Ionisation energy, electron affinity and mean nearest-neighbour distance in a set of films with (11-20) faces that contain sulfur

The table below lists the ionisation energy, electron affinity and mean nearest-neighbour distance of 10 films with (11-20) faces that contain sulfur, calculated with r2SCAN in the unnamed plane-wave code.

| crystal | crystal structure | film | ionisation energy (eV) | electron affinity (eV) | mean nearest-neighbour distance (Å) |
|---|---|---|---|---|---|
| CsCrS2(11-20) | R-3m | 5.5 Å | 3.102 | 2.66 | 2.59 |
| CaCu2S2(11-20) | P-3m1 | 3.8 Å | 4.085 | 2.34 | 2.32 |
| ScInS2(11-20) | P6_3/mmc | 9.2 Å | 4.327 | 3.02 | 2.61 |
| Ca2SF2(11-20) | P-3m1 | 9.7 Å | 4.772 | 1.22 | 2.38 |
| Pb5Te2Se2S(11-20) | R3m | 8.8 Å | 4.899 | 3.49 | 2.87 |
| LiCuS(11-20) | P6_3/mmc | 7.8 Å | 5.538 | 2.98 | 2.28 |
| Zn5Te3S2(11-20) | R3m | 8.2 Å | 5.689 | 3.39 | 2.41 |
| Cd3Hg2Se2S3(11-20) | R3m | 4.3 Å | 5.869 | 3.96 | 2.49 |
| Zn3Hg2S5(11-20) | R3m | 5.9 Å | 6.227 | 4.09 | 2.33 |
| MgCdSeS(11-20) | P3m1 | 12.5 Å | 6.489 | 3.85 | 2.47 |

The crystals MgCdSeS(11-20) and CsCrS2(11-20) mark the two ends of the range in ionisation energy, with 6.489 eV and 3.102 eV, respectively. The data suggest that ionisation energy and electron affinity are linked, in the sense that a larger electron affinity is mostly found together with a higher ionisation energy. Against this tendency, Ca2SF2(11-20) has a higher ionisation energy than CsCrS2(11-20) (4.772 eV and 3.102 eV) but a smaller electron affinity (1.22 eV and 2.66 eV). Taken as a group, the 3 crystals that contain selenium have a mean ionisation energy of 5.752 eV, against 4.820 eV for the rest of the table.